Table of density, minimum direct gap and effective hole mass for crystals of three elements

The table lists the density, minimum direct gap and effective hole mass of 9 crystals of three elements. All values were calculated with PBEsol+D3 in SIESTA 5.4.2.

| crystal | structure | density (g/cm³) | minimum direct gap (eV) | hole mass (mₑ) |
|---|---|---|---|---|
| Na3BrCl2 | P-3m1 | 2.65 | 4.3 | 1.14 |
| MgPb3I8 | P2/m | 5.98 | 2.6 | 1.04 |
| Mg5ZnSe6 | Cmmm | 4.62 | 1.0 | 0.50 |
| SrMgSe2 | R-3m | 4.58 | 2.4 | 0.34 |
| LiMgAs | half-Heusler | 3.06 | 1.8 | 0.28 |
| In2HgS4 | I-4 | 5.47 | 1.1 | 0.29 |
| In2SeS | R3m | 5.23 | 0.4 | 0.14 |
| Al2CS | P3m1 | 2.66 | 2.2 | 0.52 |
| Al2InP3 | P3m1 | 3.29 | 2.0 | 0.30 |

Crystals with a larger minimum direct gap mostly have a larger effective hole mass. One exception is LiMgAs. It has a larger minimum direct gap than Mg5ZnSe6 (1.8 eV against 1.0 eV), but a smaller effective hole mass (0.28 mₑ against 0.50 mₑ). The mean effective hole mass is 0.24 mₑ for the crystals that contain indium. There are 3 of them. The mean for all other crystals is 0.64 mₑ. The effective hole mass ranges from 0.14 mₑ for In2SeS to 1.14 mₑ for Na3BrCl2.